The table below holds the lattice parameter a and density of states near the Fermi level of 10 crystals of space group I4/mmm, obtained from SG4 calculations performed in VASP 6.6.1. Unlike the other columns, the mean atomic mass comes directly from the formula, not from the calculations.

```
crystal	a (Å)	DOS within 0.2 eV of the Fermi level (states/eV per atom)	mean atomic mass (u)
Ti4CN2	4.205	0.586	33
SrNi2Ge2	4.128	0.643	70
SrCu2Ge2	4.217	0.314	72
Nb3Ni4	3.136	0.692	73
SrAg2Ge2	4.412	0.300	90
Nb3Ag4	3.375	0.652	101
Hf4CN2	4.502	0.456	108
Nb2W	3.216	0.946	123
Nb3Pt4	3.356	0.634	151
Nb3Au4	3.419	0.748	152
```

Among these crystals, the density of states near the Fermi level of Nb2W is highest, at 0.946 states/eV per atom. That of SrAg2Ge2 is lowest, at 0.300 states/eV per atom. In most cases, the lattice parameter a is smaller where the density of states near the Fermi level is higher. Nb3Au4 departs from this trend: its density of states near the Fermi level of 0.748 states/eV per atom exceeds the 0.634 states/eV per atom of Nb3Pt4, yet its lattice parameter a of 3.419 Å is larger than the 3.356 Å of Nb3Pt4. A mean density of states near the Fermi level of 0.734 states/eV per atom is found for the 5 crystals that contain niobium, against 0.460 states/eV per atom for all others.